## Calculated volume per atom and formation energy of crystals that contain aluminium

The table below lists the volume per atom and formation energy of 8 crystals that contain aluminium. All values were calculated with SevenNet-l3i5 in SevenNet.

| crystal | volume per atom (Å³) | formation energy (eV/atom) |
|---|---|---|
| Ca4Al6O13 (I-43m) | 15.195 | −3.05 |
| TaAlSi2O8 (I-4m2) | 9.998 | −2.70 |
| YSc3AlInP6 (Pmm2) | 19.517 | −1.00 |
| AlMo6Si (Pm-3) | 15.132 | −0.32 |
| Al2Ga2InSb2As3 (Cm) | 27.266 | −0.28 |
| Mn3Al (Fm-3m) | 11.648 | −0.12 |
| Al2Cu3 (R-3m) | 13.383 | −0.02 |
| Cs3NbAl2C3 (P-62m) | 22.539 | 0.40 |

Of all crystals in the table, Cs3NbAl2C3 has the highest formation energy, at 0.40 eV/atom, and Ca4Al6O13 the lowest, at −3.05 eV/atom. In these data the formation energy does not follow the volume per atom in any evident way. Although Ca4Al6O13 (15.195 Å³) and AlMo6Si (15.132 Å³) hardly differ in volume per atom, the formation energy is −3.05 eV/atom for the first and −0.32 eV/atom for the second. It should be kept in mind that some of these crystals exist only on paper, and calculations like these do not show whether they can be made.